This table holds calculated density of states near the Fermi level and defect formation energy for 11 point defects in crystals that contain carbon. The calculations used PBE as implemented in GPAW.

| crystal | crystal structure | defect | DOS within 0.4 eV of the Fermi level (states/eV per atom) | defect formation energy (eV) |
|---|---|---|---|---|
| Ge5C | P-62m | C vacancy, cell of 35 atoms | 0.178 | 0.38 |
| W2Mo3C5 | P-6m2 | C vacancy (site 1 of 3), cell of 39 atoms | 0.261 | 2.46 |
| Hf2Ti3NbC6 | C2/m | C vacancy (next to 2 Hf, 1 Nb and 3 Ti), cell of 23 atoms | 0.264 | 1.06 |
| TaSiC2 | P3m1 | Si-on-Ta antisite (site 3 of 3), cell of 36 atoms | 0.286 | 0.44 |
| Zr4CN3 | R-3m | N-on-C antisite, cell of 32 atoms | 0.291 | -1.51 |
| HfNbCN | P4/mmm | Nb-on-Hf antisite, cell of 32 atoms | 0.362 | 1.10 |
| Zr4AlGaC2 | P-6m2 | Al-on-Ga antisite, cell of 32 atoms | 0.392 | 0.34 |
| Nb2AlC | P6_3/mmc | C vacancy, cell of 31 atoms | 0.439 | 2.58 |
| Nb2VCN2 | I4/mmm | Nb vacancy, cell of 29 atoms | 0.446 | 1.33 |
| Nb2InC | P6_3/mmc | Nb-on-In antisite, cell of 32 atoms | 0.449 | 0.67 |
| Ti2CN | Pmm2 | N interstitial, cell of 33 atoms | 0.590 | -0.09 |

Range of the defect formation energy: from -1.51 eV for the N-on-C antisite in Zr4CN3 to 2.58 eV for the C vacancy in Nb2AlC. No clear relation between the density of states near the Fermi level and the defect formation energy is seen in this table.

Conventions: neutral defects, energies relative to the pure elements for exchanged atoms.